The table gives the work function and density of states near the Fermi level of 20 films with (001) faces, all of which I computed at the PBE level using CP2K. All structures were relaxed with PBEsol prior to the calculations reported here.

```
crystal	crystal structure	film	work function (eV)	DOS within 0.2 eV of the Fermi level (states/eV per atom)
PtRu2(001)	Immm	12.2 Å	4.4	1.37
WMoSi4(001)	I4_1/amd	3.9 Å	4.5	1.10
Ta6Mo(001)	C2/m	14.5 Å	3.8	1.06
LuNi4P2(001)	P4_2/mnm	5.3 Å	4.1	0.96
FeB(001)	Cmcm	4.4 Å	4.9	0.82
Ni2AuSn(001)	Cmcm	4.3 Å	4.6	0.76
Nb5Te4(001)	I4/m	5.4 Å	4.0	0.75
Pd4Se(001)	P-42_1c	8.5 Å	4.6	0.73
CoNiSiGe(001)	P2_1/m	5.9 Å	4.4	0.68
ReSi(001)	P2_13	4.8 Å	5.0	0.67
CoNiSi2(001)	P2_1	4.4 Å	4.8	0.55
CoNi2Si6(001)	Immm	5.7 Å	5.0	0.53
Ni2PdSb4(001)	C2/m	15.9 Å	4.5	0.52
CrSb2(001)	Pnnm	4.7 Å	3.9	0.45
NiSi(001)	–	8 Å, Ni at the surface	4.4	0.43
Ti2NbN3(001)	Immm	9.1 Å	3.4	0.43
MgAl2Cu(001)	Cmcm	14.1 Å	4.2	0.37
NiPdSiGe(001)	P2_1/m	18.0 Å	4.6	0.36
Cr3S4(001)	C2/m	10.4 Å	4.8	0.36
ZrN(001)	rock salt	13.7 Å	2.3	0.29
```

No consistent trend links the work function to the density of states near the Fermi level among these crystals. At the upper end of the density of states near the Fermi level values lies PtRu2(001) with 1.37 states/eV per atom. At the lower end lies ZrN(001) with 0.29 states/eV per atom.